Table of volume per atom, density and formation energy for crystals of space group R3m

For 9 crystals of space group R3m, the table lists volume per atom, density and formation energy as calculated at the PBEsol+D3 level in SIESTA. Unlike the other columns, the mean atomic mass is fixed by the formula.

| crystal | volume per atom (Å³) | mean atomic mass (u) | density (g/cm³) | formation energy (eV/atom) |
|---|---|---|---|---|
| Si4GeC5 | 10.7 | 24.5 | 3.8 | -0.1185 |
| Si4PbC5 | 11.8 | 38.0 | 5.3 | 0.2618 |
| Zn5Se2S3 | 20.3 | 58.1 | 4.8 | -0.6924 |
| Ga4Se3S | 23.5 | 68.5 | 4.8 | -0.6254 |
| Cd5Se2S3 | 25.7 | 81.6 | 5.3 | -0.6289 |
| AlTlAsP | 24.7 | 84.3 | 5.7 | -0.1151 |
| Ga2TeSe | 26.9 | 86.5 | 5.3 | -0.4241 |
| InSbTeSe2 | 26.5 | 104.4 | 6.5 | -0.3316 |
| Hg5Se2S3 | 26.5 | 125.7 | 7.9 | -0.2034 |

The density is highest for Hg5Se2S3 and lowest for Si4GeC5. On the whole, the mean atomic mass rises with the density, though not for every pair. The tendency does not hold for Si4PbC5 and Ga4Se3S. Although Si4PbC5 has the higher density, 5.3 g/cm³ compared with 4.8 g/cm³, its mean atomic mass of 38.0 u is lower than the 68.5 u of Ga4Se3S. Ga4Se3S is less dense than Si4PbC5 even though its atoms are heavier. The reason is that they take up more room, with a volume per atom of 23.5 Å³ against 11.8 Å³, and density is the mean atomic mass divided by the volume per atom. I find a steady increase in density as one element moves down its group: Zn5Se2S3 4.8 g/cm³, Cd5Se2S3 5.3 g/cm³, Hg5Se2S3 7.9 g/cm³.